Calculated longitudinal speed of sound, Poisson's ratio and elastic constant C33 of crystals that contain aluminium

For 12 crystals that contain aluminium, the longitudinal speed of sound, Poisson's ratio and elastic constant C33 were calculated with MACE-MPA-0, using MACE. The results are gathered in the table below.

```
crystal,structure,longitudinal speed of sound (km/s),Poisson's ratio,C33 (GPa)
LuScAl2O6,P3m1,5.29,0.257,59.18
Sc3AlO6,R-3,8.74,0.291,284.25
TiAl,NiAs type,7.02,0.309,247.87
Al4CoPt,P4/mmm,5.94,0.309,294.66
AlIn5P6,P-4m2,5.17,0.313,98.93
ScAl2GaSe6,R3,4.52,0.328,108.22
Gd2AlGaO6,R3,5.83,0.337,257.88
AlCd2CuSe4,I-4,3.78,0.345,57.85
AlGaSe3,R32,4.35,0.345,115.05
AlInCu2O4,P-3m1,5.76,0.352,378.07
AlGaSe3,R3c,4.20,0.352,105.06
La2AlBiO6,R-3,4.96,0.370,194.17
```

The elastic constant C33 of AlInCu2O4, 378.07 GPa, is the highest in the table, while that of AlCd2CuSe4, 57.85 GPa, is the lowest. Crystals with a higher longitudinal speed of sound tend to have a higher elastic constant C33 as well. An exception is LuScAl2O6. Its longitudinal speed of sound (5.29 km/s) is higher than that of AlGaSe3 (R32) (4.35 km/s), while its elastic constant C33 (59.18 GPa) is lower than that of AlGaSe3 (R32) (115.05 GPa).